Table of maximum zone-centre phonon frequency without LO shift and minimum optical phonon frequency for crystals of two elements

The following data cover 17 crystals of two elements. For each, the table gives the maximum zone-centre phonon frequency without LO shift and minimum optical phonon frequency, calculated with PET-MAD-S 1.6 in UPET.

| crystal | max. phonon at Γ, no LO shift (cm⁻¹) | min. optical phonon at Γ (cm⁻¹) |
|---|---|---|
| CaIn3 (Cu3Au type) | 181 | 69.9 |
| Y2O3 (R-3c) | 581 | 155.6 |
| SiGe2 (I-4m2) | 398 | 85.5 |
| CrN (WC type) | 547 | 387.8 |
| CuRh (P-3m1) | 243 | 86.6 |
| Th2Al (I4/mcm) | 265 | 58.8 |
| Zr3C2 (P-3m1) | 572 | 117.7 |
| GaCu (P4/mmm) | 185 | 127.0 |
| InPt3 (Cu3Au type) | 178 | 103.6 |
| PdSi (P2_13) | 270 | 90.5 |
| TiAl3 (I4/mmm) | 345 | 204.5 |
| SnC7 (R3) | 1146 | -355.0 |
| MoSi2 (P6_222) | 402 | 195.2 |
| Al2Cu (CdI2 type) | 350 | 157.2 |
| NbMo3 (P4/mmm) | 228 | 135.1 |
| Mg5Cd3 (Pmm2) | 274 | 48.9 |
| Ru2W (cubic Laves) | 330 | -130.2 |

The maximum zone-centre phonon frequency without LO shift ranges from 178 cm⁻¹ for InPt3 to 1146 cm⁻¹ for SnC7. In this table the maximum zone-centre phonon frequency without LO shift and the minimum optical phonon frequency show no clear relation to each other. Where the table below lists a negative phonon frequency, read it as an imaginary frequency. The structure in that row is therefore not stable in this form.